For this report, the lattice parameter c and transverse speed of sound of 8 crystals with the wurtzite structure were calculated with SevenNet-0 using SevenNet, and the results are collected in the following table.

| crystal | c (Å) | transverse speed of sound (km/s) |
|---|---|---|
| InN | 5.8042 | 2.68 |
| ZnS | 6.3140 | 2.76 |
| WN | 6.4607 | 1.72 |
| GaAs | 6.6836 | 2.31 |
| InP | 6.8564 | 2.55 |
| InAs | 7.1583 | 1.75 |
| CdSe | 7.1834 | 1.53 |
| InSb | 7.7110 | 1.54 |

Crystals with a higher transverse speed of sound tend to have a smaller lattice parameter c, although this is a general tendency and not a strict rule. When InP and WN are compared, the tendency is reversed: InP has the higher transverse speed of sound, 2.55 km/s against 1.72 km/s, yet its lattice parameter c is larger, 6.8564 Å against 6.4607 Å. The transverse speed of sound ranges from 1.53 km/s for CdSe, which has the lowest transverse speed of sound, up to 2.76 km/s for ZnS, which has the highest transverse speed of sound. In the series InN 2.68 km/s, InP 2.55 km/s, InAs 1.75 km/s, InSb 1.54 km/s, only one element changes as it moves down a group of the periodic table, and the transverse speed of sound falls at each step.